## Calculated mean nearest-neighbour distance, minimum direct gap and formation energy of crystals that contain aluminium

The mean nearest-neighbour distance, minimum direct gap and formation energy listed here for 10 crystals that contain aluminium are calculated values (vdW-DF-cx, SIESTA 5.4.2).

```
crystal,mean nearest-neighbour distance (Å),minimum direct gap (eV),formation energy (eV/atom)
AlCuS2 (I-42d),2.290,1.993,-0.92
ScAlIn2N4 (Cmmm),2.202,0.917,-0.85
Al3As2P (I-4m2),2.440,1.854,-0.52
AlCdSbSe (R3m),2.571,0.530,-0.38
La2AlInO6 (R-3),2.040,4.084,-3.19
YAlO3 (R-3c),1.964,5.090,-3.70
AlGa2SbAs2 (Cm),2.513,0.424,-0.28
AlCl3 (ReO3 type),2.332,1.349,-1.58
Al3SbAs2 (I-4m2),2.530,1.196,-0.35
Al5Sb3As2 (R3m),2.563,0.437,-0.24
```

On the whole, the minimum direct gap is smaller for crystals whose formation energy is higher. Not every pair fits. Although the formation energy of AlCuS2 is higher than that of AlCl3 (-0.92 eV/atom, -1.58 eV/atom), its minimum direct gap, 1.993 eV, is larger than the 1.349 eV of AlCl3. The largest minimum direct gap belongs to YAlO3, at 5.090 eV, and the smallest minimum direct gap to AlGa2SbAs2, at 0.424 eV.